Listed here are the work function and density of states near the Fermi level of 11 films that contain hafnium, each value calculated with PBE in SIESTA. All calculations start from structures that I relaxed earlier with PBEsol.

```
crystal,crystal structure,film,work function (eV),DOS within 0.2 eV of the Fermi level (states/eV per atom)
ZrHfTi2N4(100),I4/mmm,8.8 Å,2.118,0.5
Hf2CN(110),P4/mmm,6.8 Å,2.656,0.2
HfTa(11-20),R-3m,9.1 Å,2.889,1.3
HfTiSi(001),Cmcm,8.6 Å,3.465,1.3
HfMoN2(11-20),P-6m2,4.4 Å,3.476,0.7
HfTiCuRu(110),P4mm,4.4 Å,3.573,0.8
Hf2Ti3W5C10(11-20),–,"8 Å, Hf at the surface",3.726,0.5
Hf2SiC(100),Pmn2_1,9.6 Å,3.808,0.4
HfNi4W(100),C2/m,7.8 Å,4.248,0.9
HfCoNiSi2(100),I-4m2,5.5 Å,4.341,1.0
ZrHfSe4(11-20),R-3m,7.4 Å,4.704,0.3
```

A mean density of states near the Fermi level of 0.4 states/eV per atom is found for the 3 crystals that contain carbon, against 0.8 states/eV per atom for the remaining ones. There is no clear tendency linking the density of states near the Fermi level with the work function among these crystals.